Table of surface energy and mean nearest-neighbour distance for films that contain silicon

The table below lists the surface energy and mean nearest-neighbour distance of 10 films that contain silicon, calculated with MACE-MPA-0 in MACE.

```
crystal           crystal structure    film  surface energy (J/m²)  mean nearest-neighbour distance (Å)
NaAlSi(100)                  P4/nmm  10.2 Å                    0.7                                 2.71
ZrWSi(010)                     Ima2   9.4 Å                    2.6                                 2.55
Pd2SiGe(001)                 P2_1/m   6.3 Å                    1.0                                 2.48
PdSi(010)                      Pnma   6.9 Å                    1.4                                 2.42
NiPdSiGe(100)                Pmn2_1   7.0 Å                    1.3                                 2.37
TiNiSi(110)            half-Heusler   7.8 Å                    2.0                                 2.35
Ti3Co2NiSi3(110)               Amm2   6.9 Å                    2.6                                 2.34
NiSi2(110)                 fluorite   7.7 Å                    1.2                                 2.32
TiSiO4(110)                  I4_1md   4.4 Å                    0.7                                 1.75
Si2N2O(010)                  Cmc2_1   5.5 Å                    1.9                                 1.64
```

No clear connection between the surface energy and the mean nearest-neighbour distance can be seen among these crystals.